The table lists the band gap, lattice parameter a and density of 14 crystals of space group P-4m2 that contain selenium, calculated with HSE06 in the unnamed code. Unlike the other columns, the mean atomic mass comes from the formula alone.

```
crystal,band gap (eV),a (Å),mean atomic mass (u),density (g/cm³)
MgCdSe2,2.43,4.2852,73.7,4.426
Al3AgAs2Se2,2.06,3.9943,62.1,4.310
Zn2TeSe,1.98,4.1998,84.3,5.387
Sc3AgAs2Se2,1.94,4.3215,68.8,4.066
Al3CuP2Se2,1.93,3.8915,45.5,3.568
LiGa3As2Se2,1.62,3.9858,65.5,4.701
Ga3CuP2Se2,1.54,3.8940,61.6,4.812
Zn2SeO,1.46,3.7272,56.4,5.633
Ga3CuAs2Se2,0.94,3.9871,72.6,5.338
Cd2SeO,0.84,4.1098,79.9,6.193
HgPbSe2,0.76,4.5701,141.4,6.789
InCuSe2,0.73,4.1331,84.1,5.623
In3AgAs2Se2,0.48,4.2864,95.0,5.554
Ga3AuAs2Se2,0.36,4.0117,89.2,6.223
```

The largest lattice parameter a belongs to HgPbSe2 and the smallest lattice parameter a to Zn2SeO. The lattice parameter a and the mean atomic mass broadly move together: crystals with a larger lattice parameter a generally have a higher mean atomic mass. Compare Sc3AgAs2Se2 with Ga3AuAs2Se2: the lattice parameter a is 4.3215 Å against 4.0117 Å, so larger for Sc3AgAs2Se2, while the mean atomic mass of Sc3AgAs2Se2 is lower, 68.8 u against 89.2 u.